## Point defects in crystals that contain germanium: outward shift of the neighbours and maximum shift of a host atom

The table below has 12 point defects in crystals that contain germanium in it. The columns are outward shift of the neighbours and maximum shift of a host atom. None of it is measured. It all comes from PET-OMat-S runs in UPET.

| crystal | crystal structure | defect | mean outward shift of neighbours (Å) | max. shift of a host atom (Å) |
|---|---|---|---|---|
| Ge3N4 | P6_3/m | Ge-on-N antisite (site 2 of 2), cell of 28 atoms | 0.4 | 0.5 |
| GeSn3O8 | Immm | Sn vacancy (site 1 of 2), cell of 23 atoms | 0.1 | 0.4 |
| Ge2SiN4 | P2_1/m | Si vacancy, cell of 27 atoms | 0.1 | 0.3 |
| Ge3SnO8 | P2 | Ge vacancy (site 1 of 3), cell of 23 atoms | 0.1 | 0.2 |
| Hf2Ge | I4/mcm | Hf-on-Ge antisite, −2% biaxial strain in the (001) plane, cell of 24 atoms | 0.1 | 0.1 |
| Si5Ge2 | Cm | Ge-on-Si antisite (site 9 of 10), cell of 28 atoms | 0.0 | 0.0 |
| NiPdSiGe | P2_1/m | Ge-on-Pd antisite, cell of 32 atoms | 0.0 | 0.4 |
| ZnGeCl6 | – | Zn vacancy, sheet, cell of 31 atoms | 0.0 | 0.1 |
| NiPdGe2 | Pmn2_1 | Ni vacancy, cell of 31 atoms | 0.0 | 0.1 |
| Si4Ge3Sn3 | R3m | Si-on-Ge antisite (next to 1 Ge and 3 Si), cell of 30 atoms | 0.0 | 0.1 |
| SiGe2C | P3m1 | C vacancy, cell of 35 atoms | -0.2 | 1.6 |
| Si2Ge3Sn | P3m1 | Sn vacancy, cell of 23 atoms | -0.4 | 0.6 |

In this set of crystals, the maximum shift of a host atom and the outward shift of the neighbours don't show a clear connection. Which crystal has the largest maximum shift of a host atom? That's the C vacancy in SiGe2C, at 1.6 Å. The smallest belongs to the Ge-on-Si antisite in Si5Ge2, at 0.0 Å.